**Calculated elastic constant C12, shear modulus and longitudinal speed of sound for crystals that contain silicon**

The following table gives calculated values of elastic constant C12, shear modulus and longitudinal speed of sound for 13 crystals that contain silicon. All calculations used PBE and were run in the unnamed code.

```
crystal    structure  C12 (GPa)  shear modulus (GPa)  longitudinal speed of sound (km/s)
V2SiC         P4/mmm        173                88.96                               7.830
CoSi           P2_13        146               116.12                               7.502
LiRh2Si2      P4/mbm        137                68.86                               6.272
Cr3Si          Pm-3n        129               155.89                               8.264
Si2B13          R-3m        120               113.69                              11.236
WSi2          I4/mmm        114               190.22                               6.969
Zn4SiGeO8        I-4        107                42.14                               6.120
SiC7            P3m1         91               333.96                              15.161
NbSi2         P6_222         69               141.31                               8.059
SrSi2         P4_332         47                30.94                               5.429
Si5Sn           P3m1         43                48.17                               6.620
SiGe        wurtzite         39                55.75                               6.239
SnSiO4           I-4         -5                14.08                               3.555
```

Of all entries, SiC7 has the highest longitudinal speed of sound (15.161 km/s) and SnSiO4 the lowest (3.555 km/s). Crystals with a higher longitudinal speed of sound tend to have a higher shear modulus as well. Compare Si2B13 and WSi2: the longitudinal speed of sound is 11.236 km/s for Si2B13 and 6.969 km/s for WSi2, so Si2B13 has the higher longitudinal speed of sound. Its shear modulus, however, is lower: 113.69 GPa against 190.22 GPa.